**Notes on effective hole mass, band gap and effective electron mass in crystals that contain oxygen**

Calculated effective hole mass, band gap and effective electron mass for 10 crystals that contain oxygen (RPBE, SIESTA). These calculations use geometries relaxed earlier with LDA. The mean atomic mass is not a calculated result but follows from the formula.

```
crystal     structure  hole mass (mₑ)  mean atomic mass (u)  band gap (eV)  electron mass (mₑ)
BaCaTi2O6          Pm             1.2                  36.9            2.1                0.66
BaCaZr2O6          Pm             1.7                  45.6            3.1                0.56
BaCaHf2O6          Pm             1.7                  63.0            3.5                0.54
ScAlGaInO6         R3             1.7                  35.2            3.6                0.35
Ge3SnO8          C2/m             1.4                  38.7            1.5                0.24
Ca2TaAlO6        I4/m             1.9                  38.4            4.1                1.26
ScGaIn2O6          R3             2.0                  44.0            2.8                0.30
Mn2P2O7        P2_1/c             1.6                  25.8            2.0                3.50
ScInO3            R-3             1.8                  41.6            3.6                0.48
MgSiO3           C2/m             2.6                  20.1            4.8                0.45
```

On the whole, crystals with a larger effective hole mass also have a larger band gap, though not without exception. Against the trend, ScGaIn2O6 has a band gap of 2.8 eV, smaller than the 3.6 eV of ScAlGaInO6, even though its effective hole mass of 2.0 mₑ is larger than the 1.7 mₑ of ScAlGaInO6.

Of all entries, MgSiO3 shows the largest effective hole mass (2.6 mₑ) and BaCaTi2O6 the smallest (1.2 mₑ). For the 3 entries that contain barium, the mean effective hole mass comes to 1.5 mₑ, against 1.9 mₑ for the others.

RPBE tends to give band gaps below the measured values.